The following values are calculated, not measured: density, Young's modulus and Debye temperature for 12 crystals of space group C2/m, obtained with PET-OMat-S in UPET.

| crystal | density (g/cm³) | Young's modulus (GPa) | elastic Debye temperature (K) |
|---|---|---|---|
| NbMo5N6 | 8.9 | 511 | 731 |
| Ta5WC6 | 14.5 | 450 | 519 |
| Hf2TiMoC4 | 10.1 | 440 | 621 |
| TaV2CrC4 | 8.3 | 404 | 690 |
| Hf3Nb3C2N4 | 10.7 | 355 | 529 |
| TiNb4CN4 | 7.4 | 333 | 624 |
| Ta4Co7Ni | 13.1 | 289 | 419 |
| Co3Ni | 9.0 | 244 | 490 |
| TaNbAl6 | 5.6 | 222 | 526 |
| Li2VMn3O8 | 4.0 | 140 | 558 |
| Fe3Te4 | 8.1 | 108 | 282 |
| Sr2CaMgCu4As4 | 5.3 | 90 | 313 |

At the upper end of the Young's modulus values is NbMo5N6 with 511 GPa. At the lower end is Sr2CaMgCu4As4 with 90 GPa. On the whole, the Young's modulus follows the Debye temperature: where the Debye temperature is higher, the Young's modulus is usually higher too.

One departure from the trend: TiNb4CN4 has a higher Debye temperature than Ta5WC6 (624 K versus 519 K), while its Young's modulus is lower (333 GPa versus 450 GPa). Although the Debye temperature is almost identical for Ta5WC6 (519 K) and TaNbAl6 (526 K), the Young's modulus differs markedly: 450 GPa against 222 GPa.

It should be kept in mind that such calculations do not show whether every one of these crystals can be made. Some are known only as hypothetical structures.